For 8 films that contain chlorine we give the minimum direct gap, electron affinity and mean nearest-neighbour distance. All values were computed with PBEsol using Quantum ESPRESSO.

| crystal | crystal structure | film | minimum direct gap (eV) | electron affinity (eV) | mean nearest-neighbour distance (Å) |
|---|---|---|---|---|---|
| Li4NCl(11-20) | R-3m | 7.2 Å | 1.470 | 2.03 | 2.0050 |
| LiInCl2(001) | – | 9 Å, Li at the surface | 2.582 | 3.52 | 2.4127 |
| Li2AgCl3(010) | Immm | 10.5 Å | 2.998 | 2.85 | 2.5261 |
| Sr2Ca3Cl10(001) | – | 10 Å, Sr at the surface | 4.739 | 1.50 | 2.7117 |
| CaCl2(110) | fluorite | 11.7 Å | 4.489 | 1.79 | 2.7854 |
| LaCl3(0001) | P6_3/m | 10.8 Å | 3.994 | 2.95 | 2.8175 |
| K3Na2Cl5(010) | Immm | 12.1 Å | 4.965 | 1.34 | 2.9275 |
| BaCl2(001) | Pnma | 9.4 Å | 5.318 | 1.57 | 3.0215 |

There is a general tendency for the electron affinity to decrease as the minimum direct gap increases. LaCl3(0001) and Li4NCl(11-20) go against this: LaCl3(0001) has the larger minimum direct gap (3.994 eV against 1.470 eV), yet its electron affinity is larger (2.95 eV against 2.03 eV).

Splitting the table, the 3 crystals that contain lithium average 2.80 eV in electron affinity, while the others average 1.83 eV. The electron affinity ranges from 1.34 eV for K3Na2Cl5(010) to 3.52 eV for LiInCl2(001).